Table of formation energy, density of states near the Fermi level and volume per atom for 16 crystals that contain silicon. The calculations were done in CP2K with LDA.

```
crystal,structure,formation energy (eV/atom),DOS within 0.2 eV of the Fermi level (states/eV per atom),volume per atom (Å³)
SiGe3C2,P3m1,0.421,0.31,14.6
Si2Sn,I4/mmm,0.413,0.45,18.8
SiSn,rock salt,0.347,0.49,21.2
Si3GeSnC3,Pm,0.334,0.09,13.5
Si4C,I-4m2,0.258,0.10,15.2
GaSi,I-4m2,0.245,0.42,16.3
Si4Ge2SnC3,P3m1,0.097,0.19,14.2
CoSi,rock salt,0.092,0.70,12.0
Si4GeC3,P-4m2,0.083,0.18,12.0
MgSi2GeP4,I-4,-0.143,0.23,19.7
Mg3SiSe,P3m1,-0.273,0.09,21.3
FeSi,P6/mmm,-0.352,0.70,12.4
CoNi2Si6,Immm,-0.468,0.14,12.4
NiSi,Pmmn,-0.485,0.26,11.0
ZrTiSi2Ge2,F222,-0.543,0.34,15.5
TiNiSi2,Pmn2_1,-0.589,0.34,12.3
```

Knowing the density of states near the Fermi level here doesn't tell you much about the volume per atom. If we group the 5 crystals that contain carbon on their own, their density of states near the Fermi level averages 0.17 states/eV per atom. The others average 0.38 states/eV per atom.